Let me start with what is in the table: 6 crystals that contain bromine and their density of states near the Fermi level, mean nearest-neighbour distance and maximum zone-centre phonon frequency without LO shift, each value from an unnamed-code calculation with rVV10.

| crystal | structure | DOS within 0.2 eV of the Fermi level (states/eV per atom) | mean nearest-neighbour distance (Å) | max. phonon at Γ, no LO shift (cm⁻¹) |
|---|---|---|---|---|
| YBr | P-3m1 | 1.4 | 2.9364 | 220.46 |
| MoAsBr | P-6m2 | 1.0 | 2.6604 | 214.45 |
| MnFePBr | Pmm2 | 0.6 | 2.3392 | 366.67 |
| SnBiBr | P3m1 | 0.4 | 3.1824 | 124.93 |
| SbBr3O | C2/m | 0.2 | 2.4687 | 679.97 |
| AgPbSeBr | P4/nmm | 0.2 | 2.7814 | 165.94 |

If we look down the mean nearest-neighbour distance column, SnBiBr has the largest mean nearest-neighbour distance, 3.1824 Å, while MnFePBr has the smallest mean nearest-neighbour distance, 2.3392 Å. There's a trend here: go to a larger mean nearest-neighbour distance and the maximum zone-centre phonon frequency without LO shift tends to be lower. Take YBr and MoAsBr, though. The mean nearest-neighbour distance of YBr is larger, 2.9364 Å to 2.6604 Å, but its maximum zone-centre phonon frequency without LO shift, at 220.46 cm⁻¹, is higher than the 214.45 cm⁻¹ of MoAsBr.